# Calculated change in volume per atom and distance to the site's neighbours of point defects in crystals that contain oxygen

The table lists 12 point defects in crystals that contain oxygen. For each, it gives the change in volume per atom and distance to the site's neighbours. The values were calculated with PBEsol in Quantum ESPRESSO 7.5.

```
crystal,crystal structure,defect,change in volume (%),mean distance to neighbours (Å)
CO2,P4_12_12,12.5% Sb,20.08,2.0069
GeO2,P4_2/mnm,"25% F, −1.6% biaxial strain in the (001) plane",10.54,2.0601
Al2O3,R-3,25% Ge,9.31,2.0960
AlAgO2,P6_3/mmc,6.25% S,4.03,2.2452
Sr2ZrTiO6,I4/m,16.7% N,1.97,2.0706
ZnAl2O4,spinel,25% Ga,1.69,1.9700
MgZnO2,P3m1,12.5% Ga,0.95,1.8979
LiNbO2,Cmcm,"6.25% N, −1% biaxial strain in the (11-20) plane",0.65,2.0746
La2AlFeO6,C2/m,4.17% N,-0.41,1.9027
NiO,R-3m,"N-doped, cell of 28 atoms",-0.62,1.9453
VMnCuO4,Cmcm,"Ti-doped, cell of 28 atoms",-0.72,1.8357
CuO,zinc blende,25% N,-1.85,1.8223
```

Change in volume per atom and distance to the site's neighbours tended to rise together. A larger change in volume per atom usually came with a larger distance to the site's neighbours. An exception appeared with CO2 with 12.5% Sb. Its change in volume per atom of 20.08 % exceeded the 4.03 % of AlAgO2 with 6.25% S. Its distance to the site's neighbours of 2.0069 Å was nonetheless smaller than that of AlAgO2 with 6.25% S, which was 2.2452 Å. The largest change in volume per atom belonged to CO2 with 12.5% Sb. It came to 20.08 %. The smallest belonged to CuO with 25% N, at -1.85 %.